**Overview of shear modulus and elastic constant C13 in crystals of three elements**

This page collects the shear modulus and elastic constant C13 of 16 crystals of three elements, as calculated with PBE in GPAW 26.7.0.

```json
[
  {"crystal": "Na3Li3As2", "structure": "P3m1", "shear modulus (GPa)": 8.03, "C13 (GPa)": 6.9},
  {"crystal": "K6BiAs", "structure": "P4/mmm", "shear modulus (GPa)": 6.36, "C13 (GPa)": 11.0},
  {"crystal": "TiTl2F6", "structure": "P-3m1", "shear modulus (GPa)": 6.32, "C13 (GPa)": 15.7},
  {"crystal": "Sr2ClF3", "structure": "R3m", "shear modulus (GPa)": 16.88, "C13 (GPa)": 22.7},
  {"crystal": "MgHg2Te3", "structure": "I-4m2", "shear modulus (GPa)": 12.74, "C13 (GPa)": 28.8},
  {"crystal": "CdPb2Te3", "structure": "P-3m1", "shear modulus (GPa)": 15.19, "C13 (GPa)": 30.4},
  {"crystal": "MgCdS2", "structure": "R3m", "shear modulus (GPa)": 18.67, "C13 (GPa)": 35.4},
  {"crystal": "Sc2SeO2", "structure": "I4/mmm", "shear modulus (GPa)": 27.87, "C13 (GPa)": 37.3},
  {"crystal": "ZnSnAs2", "structure": "I-42d", "shear modulus (GPa)": 30.58, "C13 (GPa)": 40.1},
  {"crystal": "Mg2SeS", "structure": "P-4m2", "shear modulus (GPa)": 17.82, "C13 (GPa)": 43.6},
  {"crystal": "AlIn4P5", "structure": "I-4", "shear modulus (GPa)": 34.43, "C13 (GPa)": 48.1},
  {"crystal": "NaCuF2", "structure": "P4/mmm", "shear modulus (GPa)": 12.15, "C13 (GPa)": 53.0},
  {"crystal": "Nb2SiC", "structure": "P4/mmm", "shear modulus (GPa)": 110.91, "C13 (GPa)": 72.2},
  {"crystal": "W2Si3Ge", "structure": "P4mm", "shear modulus (GPa)": 173.59, "C13 (GPa)": 93.4},
  {"crystal": "Zr3TiH8", "structure": "I4/mmm", "shear modulus (GPa)": 21.50, "C13 (GPa)": 117.6},
  {"crystal": "SiGeC6", "structure": "P-4m2", "shear modulus (GPa)": 239.92, "C13 (GPa)": 132.2}
]
```

Of all the entries, SiGeC6 comes out with the highest shear modulus (239.92 GPa) and TiTl2F6 with the lowest shear modulus (6.32 GPa). A higher shear modulus tends to go with a higher elastic constant C13, although not in every case. One exception is MgCdS2 against NaCuF2: MgCdS2 has the higher shear modulus (18.67 GPa against 12.15 GPa), yet its elastic constant C13 is lower, at 35.4 GPa compared with 53.0 GPa. AlIn4P5 and Zr3TiH8 go against the tendency as well. With 34.43 GPa, AlIn4P5 has the higher shear modulus (the figure for Zr3TiH8 is 21.50 GPa), but at 48.1 GPa its elastic constant C13 is lower than that of Zr3TiH8, 117.6 GPa. Averaged over the 3 entries that contain silicon, the shear modulus comes to 174.81 GPa, against 17.58 GPa for the remaining crystals.